## Results for films that contain boron: density of states near the Fermi level and work function

The table lists the calculated density of states near the Fermi level and work function of 12 films that contain boron. All values were obtained with PBEsol in Quantum ESPRESSO 7.5.

```
crystal           crystal structure                    film  DOS within 0.2 eV of the Fermi level (states/eV per atom)  work function (eV)
RuB2(100)                      Pmmn                  11.4 Å                                                       0.26                5.12
AlRe2B2(110)                   Cmmm                   5.9 Å                                                       0.81                4.94
Sc2Al3B10(11-20)                  –  8 Å, Sc at the surface                                                       0.25                3.79
Al3Cd2B10(11-20)                  –  8 Å, Cd at the surface                                                       0.23                4.40
CoB4(010)                      Pnnm                   8.0 Å                                                       0.32                5.53
YB2(11-20)                   P6/mmm                   8.2 Å                                                       0.36                3.08
Fe4B3(001)                     C2/c                  11.1 Å                                                       0.65                4.63
FeB(001)                       Cmcm                   4.4 Å                                                       0.87                5.11
Co2B(101)                    I4/mcm                   8.0 Å                                                       1.21                4.82
TaNbB2(010)                    Amm2                   8.2 Å                                                       0.59                4.18
Nb3B2(100)                   P4/mbm                   9.2 Å                                                       0.51                3.99
Al3W2B10(11-20)                   –   8 Å, W at the surface                                                       0.24                5.32
```

- With 1.21 states/eV per atom, Co2B(101) has the highest density of states near the Fermi level of all crystals in the table, whereas the density of states near the Fermi level of Al3Cd2B10(11-20) is lowest, at 0.23 states/eV per atom.
- When the crystals are compared by work function, no consistent trend in the density of states near the Fermi level is observed.
- The work function of RuB2(100) is 5.12 eV, close to the 5.11 eV of FeB(001), whereas the density of states near the Fermi level is 0.26 states/eV per atom for RuB2(100) and 0.87 states/eV per atom for FeB(001).